Calculations with r2SCAN in GPAW yield the Fermi velocity and formation energy of 17 crystals that contain vanadium, which the table collects.

| crystal | structure | mean Fermi velocity (×10⁵ m/s) | formation energy (eV/atom) |
|---|---|---|---|
| VW3 | Cmmm | 6.063 | -0.057 |
| VSi2 | I4/mmm | 5.329 | -0.377 |
| VB2 | P6/mmm | 5.081 | -0.751 |
| TiVN2 | P4/mmm | 4.979 | -1.504 |
| TaV2W | Heusler | 4.818 | -0.015 |
| VRu3 | Cu3Au type | 4.571 | -0.089 |
| TiVC2 | P4/mmm | 4.505 | -0.779 |
| HfVN2 | R-3m | 4.340 | -1.470 |
| ZrVC2 | R-3m | 4.143 | -0.715 |
| VB | Cmcm | 4.080 | -0.894 |
| VCl | rock salt | 3.927 | -0.292 |
| VS | WC type | 3.500 | -1.013 |
| V3Zn | Cu3Au type | 3.258 | 0.015 |
| VWC2 | Pmm2 | 2.985 | -0.166 |
| VH | rock salt | 2.806 | -0.191 |
| V3Au | Cu3Au type | 2.626 | 0.046 |
| TiVGe2 | R-3m | 2.598 | -0.240 |

The highest formation energy in the table belongs to V3Au, the lowest formation energy to TiVN2. The table shows no clear relation between formation energy and Fermi velocity.